## The shear modulus, Debye temperature, longitudinal speed of sound and maximum zone-centre phonon frequency without LO shift of crystals of three elements as calculated

For 14 crystals of three elements, the following table gives the shear modulus, Debye temperature, longitudinal speed of sound and maximum zone-centre phonon frequency without LO shift. These values come from calculations with PET-MAD-S 1.6, carried out in UPET 0.3.1.

```
crystal                shear modulus (GPa)  elastic Debye temperature (K)  longitudinal speed of sound (km/s)  max. phonon at Γ, no LO shift (cm⁻¹)
GeSn2Pb3 (P3m1)                         16                            149                                2.90                                 179.7
Pb2BrN (R-3m)                           21                            178                                3.09                                 356.5
KYF4 (R-3m)                             30                            384                                5.22                                 454.8
BaCa2F6 (Immm)                          30                            372                                5.41                                 367.3
Al4SbAs3 (Pmm2)                         36                            350                                5.36                                 372.9
TaVGe (P3m1)                            48                            285                                4.70                                 302.6
ZrPtGe (half-Heusler)                   53                            283                                4.59                                 203.4
TiAl2Pt (P3m1)                          55                            352                                5.03                                 359.2
Ga2BiN3 (Cm)                            57                            374                                5.03                                 714.9
RuWMo2 (Heusler)                        63                            298                                4.75                                 169.0
PdPtSi2 (Pmc2_1)                        68                            354                                5.02                                 388.3
VMoSi2 (Pmmm)                           78                            494                                6.70                                 411.9
W2MoN3 (P-62m)                         123                            460                                5.94                                 570.6
ScAl3N4 (Pm-3m)                        203                           1100                               11.15                                 722.4
```

ScAl3N4 stands out with a maximum zone-centre phonon frequency without LO shift of 722.4 cm⁻¹, the highest in the table, while the maximum zone-centre phonon frequency without LO shift of RuWMo2, at 169.0 cm⁻¹, is the lowest. A general trend links the two properties, in that a higher maximum zone-centre phonon frequency without LO shift usually comes with a higher Debye temperature.

A counterexample is provided by Pb2BrN, whose maximum zone-centre phonon frequency without LO shift of 356.5 cm⁻¹ is higher than the 169.0 cm⁻¹ of RuWMo2, while its Debye temperature (178 K) is nevertheless lower than the 298 K of RuWMo2. A close similarity in maximum zone-centre phonon frequency without LO shift does not guarantee one in Debye temperature. Ga2BiN3 (714.9 cm⁻¹) and ScAl3N4 (722.4 cm⁻¹) are a case in point, with a Debye temperature of 374 K and 1100 K. If we separate out the 4 crystals that contain nitrogen, their mean maximum zone-centre phonon frequency without LO shift is 591.1 cm⁻¹, while the others average 320.9 cm⁻¹.